**Linear thermal expansion coefficient at 300 K, shear modulus and transverse speed of sound of crystals of space group R-3m**

Each row gives linear thermal expansion coefficient at 300 K, shear modulus and transverse speed of sound for one of 6 crystals of space group R-3m. The values come from PBEsol calculations in VASP 6.6.1.

\begin{tabular}{lrrr}
\hline
crystal & linear thermal expansion at 300 K (×10⁻⁶/K) & shear modulus (GPa) & transverse speed of sound (km/s) \\
\hline
Zr2TiB6 & 5 & 243.94 & 6.55 \\
Ta2AlB6 & 7 & 173.37 & 4.28 \\
ZrTiN2 & 7 & 170.24 & 5.09 \\
TaAl2B6 & 8 & 145.93 & 4.79 \\
Cu & 14 & 58.39 & 2.51 \\
Al3Cu & 19 & 38.94 & 3.10 \\
\hline
\end{tabular}

- Al3Cu and Zr2TiB6 mark the two ends of the linear thermal expansion coefficient at 300 K range. The value is 19 ×10⁻⁶/K for Al3Cu and 5 ×10⁻⁶/K for Zr2TiB6.
- A larger linear thermal expansion coefficient at 300 K tends to go with a lower shear modulus. This is a tendency, not a strict rule.
- Splitting the table, the 3 crystals that contain boron average 7 ×10⁻⁶/K in linear thermal expansion coefficient at 300 K. The others average 13 ×10⁻⁶/K.